### Overview of the elastic constant C11 and minimum direct gap of crystals that contain fluorine

Using Quantum ESPRESSO 7.5 with PBEsol, I obtained the elastic constant C11 and minimum direct gap of 16 crystals that contain fluorine, listed in the table below.

```
crystal                    C11 (GPa)  minimum direct gap (eV)
ZnPdF6 (R-3)                   61.84                     1.60
BaCdF4 (R-3m)                  88.22                     4.29
PbF2 (fluorite)               112.86                     4.47
CsF (CsCl type)                82.22                     6.06
LiZnF3 (cubic perovskite)     149.96                     5.44
NaO3F (P2_13)                  33.86                     2.79
HgF2 (fluorite)               151.62                     0.69
LiF (wurtzite)                 84.19                     7.59
BaSrF4 (P4/mmm)               102.97                     6.69
CdF2 (rutile)                  87.37                     2.70
CdSnF6 (R-3)                   28.92                     3.91
KClF4 (I4/mcm)                 26.88                     3.51
NaInF4 (R-3m)                 114.29                     4.43
KZn2BO3F2 (R32)               100.61                     3.86
NaAsF6 (Fm-3m)                 51.22                     4.91
CsF (rock salt)                48.67                     5.64
```

I could not identify a clear trend linking the minimum direct gaps to the elastic constants C11 in this set. CdSnF6 and KZn2BO3F2 have nearly the same minimum direct gap (3.91 eV and 3.86 eV), but clearly different elastic constants C11 (28.92 GPa and 100.61 GPa). Of the crystals in the table, HgF2 has the highest elastic constant C11 (151.62 GPa) and KClF4 the lowest (26.88 GPa).